We calculate the ionisation energy and electron affinity of 16 sheets that contain tungsten with PBE, using CP2K, and collect the values in the table below. A relaxation with PBE+D3(BJ) precedes these calculations and supplies the crystal structures.

```
crystal                   form  ionisation energy (eV)  electron affinity (eV)
WS2                   2 layers                    5.12                     3.7
WS3               single layer                    5.82                     4.7
W2Se3S                2 layers                    5.12                     3.8
WMoS4                 3 layers                    5.24                     4.2
W2MoS6            single layer                    5.78                     3.9
WMoTe4                2 layers                    4.66                     3.7
TaWS4             single layer                    5.68                     5.6
WTeS              single layer                    4.75                     3.3
WMoSe4            single layer                    5.20                     3.6
W2SeS3            single layer                    5.47                     3.6
WMoTeSe3              2 layers                    4.46                     3.6
WSeS                  3 layers                    4.90                     3.8
WO2                   2 layers                    6.54                     5.3
WMoO4                 2 layers                    6.38                     5.4
WSe2      parallel, Se over Se                    4.96                     3.5
WMo2S6            single layer                    5.85                     4.1
```

Where the electron affinity is larger, the ionisation energy is mostly higher too. WSeS departs from this tendency: its electron affinity is larger than that of W2SeS3 (3.8 eV against 3.6 eV), yet its ionisation energy is lower (4.90 eV against 5.47 eV). Likewise, WMoTe4 reaches a larger electron affinity than WSe2, 3.7 eV compared with 3.5 eV, while its ionisation energy is lower, with 4.66 eV for WMoTe4 and 4.96 eV for WSe2. Of all entries, WO2 reaches the highest ionisation energy (6.54 eV), while WMoTeSe3 shows the lowest (4.46 eV).